Below, the volume per atom and lattice parameter c are listed for 7 crystals of space group P3m1 that contain phosphorus. These values were obtained from calculations with PBEsol+D3(BJ) in Quantum ESPRESSO. The mean atomic mass is not a result of the calculations but follows directly from the formula.

```
crystal   volume per atom (Å³)  mean atomic mass (u)  c (Å)
AlInP2                  22.170                    51   6.53
Al2InP2N                17.959                    41   9.33
Al2AsP                  21.075                    40   6.41
GaAlP2                  19.759                    40   6.28
Al2GaP2N                16.451                    33   8.96
AlBP2                   15.374                    25   5.95
Al2BP2N                 13.696                    23   8.60
```

Within this table, the lattice parameter c gives no clear indication of the mean atomic mass.

These results say nothing about whether each crystal can be made, and some of the crystals exist only on paper.